## Table of density and effective hole mass, crystals of space group P3m1 that contain phosphorus

For 11 crystals of space group P3m1 that contain phosphorus, the density and effective hole mass were calculated with r2SCAN in the unnamed code. The values are given below.

| crystal | density (g/cm³) | hole mass (mₑ) |
|---|---|---|
| Al2InAsP2 | 3.7 | 0.291 |
| Al2Ga4As3P3 | 4.2 | 0.266 |
| AlGaBP3 | 3.2 | 0.278 |
| AlGa2As2P | 4.4 | 0.184 |
| Al3GaIn2P6 | 3.5 | 0.352 |
| AlGaIn4P6 | 4.3 | 0.256 |
| Al5InP6 | 2.8 | 0.413 |
| AlIn5As2P4 | 4.6 | 0.182 |
| Al6SbP5 | 2.8 | 0.288 |
| Ga5InP6 | 4.3 | 0.339 |
| Al2In4As5P | 4.9 | 0.175 |

Al2InAsP2 (effective hole mass 0.291 mₑ, density 3.7 g/cm³) and Al6SbP5 (effective hole mass 0.288 mₑ, density 2.8 g/cm³) match in the one property but not in the other. The effective hole mass and the density tend to move in opposite directions. Ga5InP6 and AlGaBP3 run against this. Ga5InP6 has the larger effective hole mass (0.339 mₑ against 0.278 mₑ), but its density, 4.3 g/cm³, is higher than the 3.2 g/cm³ of AlGaBP3. The 5 crystals that contain arsenic have a mean density of 4.4 g/cm³, the others one of 3.5 g/cm³.